**Computed elastic constant C11, heat capacity at 300 K and density of states near the Fermi level for selected crystals with the antifluorite structure**

We calculated the elastic constant C11, heat capacity at 300 K and density of states near the Fermi level for 14 crystals with the antifluorite structure with PBEsol in VASP. The results are given in the table.

| crystal | C11 (GPa) | isobaric heat capacity at 300 K (J/(K·mol of atoms)) | DOS within 0.2 eV of the Fermi level (states/eV per atom) |
|---|---|---|---|
| Be2B | 268.7 | 15.5 | 0.2 |
| Rh2P | 525.1 | 22.7 | 0.3 |
| Al2Cu | 170.6 | 23.0 | 0.3 |
| Ir2P | 632.5 | 23.1 | 0.3 |
| Al2Pt | 186.9 | 23.2 | 0.4 |
| Al2Pd | 161.9 | 23.3 | 0.4 |
| Al2Au | 154.7 | 23.4 | 0.3 |
| Ru2P | 457.5 | 23.5 | 1.2 |
| Ga2Pt | 150.9 | 24.6 | 0.4 |
| Ga2Pd | 125.9 | 24.7 | 0.4 |
| Ga2Au | 102.1 | 25.0 | 0.3 |
| In2Pt | 145.5 | 25.0 | 0.4 |
| In2Pd | 125.3 | 25.1 | 0.4 |
| Hg2Ge | 63.8 | 26.0 | 0.4 |

- The heat capacity at 300 K was highest for Hg2Ge and lowest for Be2B, with values of 26.0 J/(K·mol of atoms) and 15.5 J/(K·mol of atoms).
- Crystals with a higher elastic constant C11 mostly had a lower heat capacity at 300 K, though the tendency was not strict.
- One exception was Ir2P. Its elastic constant C11 of 632.5 GPa was higher than the 268.7 GPa of Be2B, but its heat capacity at 300 K of 23.1 J/(K·mol of atoms) was higher than the 15.5 J/(K·mol of atoms) of Be2B.
- With only one element exchanged for its heavier group partner at each step, the heat capacity at 300 K went up every time: Al2Pd 23.3 J/(K·mol of atoms), Ga2Pd 24.7 J/(K·mol of atoms), In2Pd 25.1 J/(K·mol of atoms).